# Electron affinity, minimum direct gap and ionisation energy of films that contain chlorine

For 8 films that contain chlorine, the electron affinity, minimum direct gap and ionisation energy were calculated with PBEsol, using VASP. The values are given in the table below.

| crystal | crystal structure | film | electron affinity (eV) | minimum direct gap (eV) | ionisation energy (eV) |
|---|---|---|---|---|---|
| Cu5Br2Cl3(110) | – | 9 Å, Br at the surface | 4.1 | 1.1 | 5.1 |
| Hg2P3Cl(001) | C2/c | 11.2 Å | 4.8 | 0.4 | 5.2 |
| Cd2AsCl(11-20) | R3m | 8.8 Å | 4.4 | 0.9 | 5.2 |
| K5Br2Cl3(11-20) | R-3m | 9.0 Å | 1.5 | 4.1 | 5.7 |
| InAuCl2(001) | – | 9 Å, Au at the surface | 3.8 | 3.0 | 6.4 |
| BaCl2(010) | Pnma | 9.3 Å | 1.6 | 5.1 | 6.7 |
| Cs2SnCl6(111) | Fm-3m | 17.9 Å | 4.1 | 2.7 | 6.8 |
| Ba2BrCl3(001) | – | 9 Å, Br at the surface | 1.8 | 5.1 | 6.9 |

Of the crystals listed, Hg2P3Cl(001) has the largest electron affinity, at 4.8 eV, and K5Br2Cl3(11-20) the smallest, at 1.5 eV. Crystals with a larger electron affinity mostly have a smaller minimum direct gap. An exception is found in Ba2BrCl3(001) and K5Br2Cl3(11-20): Ba2BrCl3(001) has the larger electron affinity of the two (1.8 eV against 1.5 eV), yet its minimum direct gap is larger than that of K5Br2Cl3(11-20) (5.1 eV against 4.1 eV). The 3 crystals that contain bromine have a mean electron affinity of 2.5 eV, the others one of 3.7 eV.